## Table of maximum shift of a host atom, maximum gap near the Fermi level and outward shift of the neighbours for antimony vacancies

The table lists the maximum shift of a host atom, maximum gap near the Fermi level and outward shift of the neighbours of 7 antimony vacancies, which we calculate with LDA in CP2K.

| crystal | crystal structure | defect | max. shift of a host atom (Å) | max. gap near the Fermi level (eV) | mean outward shift of neighbours (Å) |
|---|---|---|---|---|---|
| Sb2Te2Se | R-3m | Sb vacancy, cell of 34 atoms | 0.096 | 0.200 | 0.018 |
| BiSbSe3 | – | Sb vacancy, sheet, cell of 34 atoms | 0.158 | 0.814 | 0.016 |
| GeBiSb3Te7 | P3m1 | Sb vacancy (site 2 of 3), cell of 35 atoms | 0.172 | 0.306 | -0.031 |
| BiSbTeSe2 | – | Sb vacancy, sheet, cell of 19 atoms | 0.271 | 0.662 | -0.043 |
| AlSb | zinc blende | Sb vacancy, cell of 31 atoms | 0.324 | 0.547 | -0.324 |
| GeBiSbTe4 | R3m | Sb vacancy, cell of 27 atoms | 0.372 | 0.281 | -0.029 |
| Al3In4Sb7 | Cm | Sb vacancy (site 3 of 7), cell of 41 atoms | 2.849 | 0.204 | -0.654 |

The Sb vacancy in Al3In4Sb7 gives the smallest outward shift of the neighbours we find in this table, -0.654 Å, while the Sb vacancy in Sb2Te2Se gives the largest outward shift of the neighbours, 0.018 Å. As a tendency, the table pairs a larger maximum shift of a host atom with a smaller outward shift of the neighbours. The tendency does not hold for the Sb vacancy in GeBiSbTe4 and the Sb vacancy in BiSbTeSe2. Although the Sb vacancy in GeBiSbTe4 has the larger maximum shift of a host atom of the two, 0.372 Å against 0.271 Å, its outward shift of the neighbours of -0.029 Å is larger than the -0.043 Å of the Sb vacancy in BiSbTeSe2. The mean outward shift of the neighbours comes to -0.021 Å for the 4 crystals that contain tellurium and to -0.321 Å for the others.